Listed below are 12 point defects in crystals that contain antimony together with their outward shift of the neighbours and maximum shift of a host atom, as calculated with PBEsol using Quantum ESPRESSO.

| crystal | crystal structure | defect | mean outward shift of neighbours (Å) | max. shift of a host atom (Å) |
|---|---|---|---|---|
| B5SbAs4 | R3m | As vacancy (site 2 of 4), cell of 29 atoms | 0.15 | 0.18 |
| Al3SbAsP | P3m1 | Al-on-Sb antisite, cell of 24 atoms | -0.05 | 0.13 |
| Ga6Sb2AsP3 | Pm | As-on-P antisite (site 2 of 3), cell of 24 atoms | 0.06 | 0.07 |
| In4Sb3As | P-43m | Sb vacancy, cell of 31 atoms | -0.53 | 0.58 |
| VFeSb | half-Heusler | Sb vacancy, cell of 23 atoms | -0.12 | 0.12 |
| CdSbSe3 | – | Se vacancy, sheet, cell of 29 atoms | -0.24 | 0.81 |
| Ga2SbP | P3m1 | Ga vacancy (next to 1 P and 3 Sb), cell of 35 atoms | -0.39 | 0.45 |
| In4SbP3 | I-42m | P-on-Sb antisite, cell of 32 atoms | -0.18 | 0.18 |
| Al4SbAs3 | P3m1 | Al vacancy (site 1 of 4), cell of 31 atoms | -0.16 | 0.18 |
| Sr2GaSbO6 | P4/mbm | Sr vacancy, cell of 39 atoms | 0.12 | 0.15 |
| Ge2Sb2Te5 | Cm | Ge vacancy (site 1 of 2), cell of 35 atoms | -0.06 | 0.44 |
| YSb | rock salt | Sb vacancy, cell of 31 atoms | 0.03 | 0.03 |

The largest outward shift of the neighbours in the table belongs to the As vacancy in B5SbAs4 (0.15 Å), the smallest to the Sb vacancy in In4Sb3As (-0.53 Å). Crystals with a larger maximum shift of a host atom tend to have a smaller outward shift of the neighbours. The trend does not hold for the As vacancy in B5SbAs4 and the Sb vacancy in VFeSb. Although the maximum shift of a host atom of the As vacancy in B5SbAs4 is larger, at 0.18 Å compared with 0.12 Å, its outward shift of the neighbours is larger: 0.15 Å against -0.12 Å.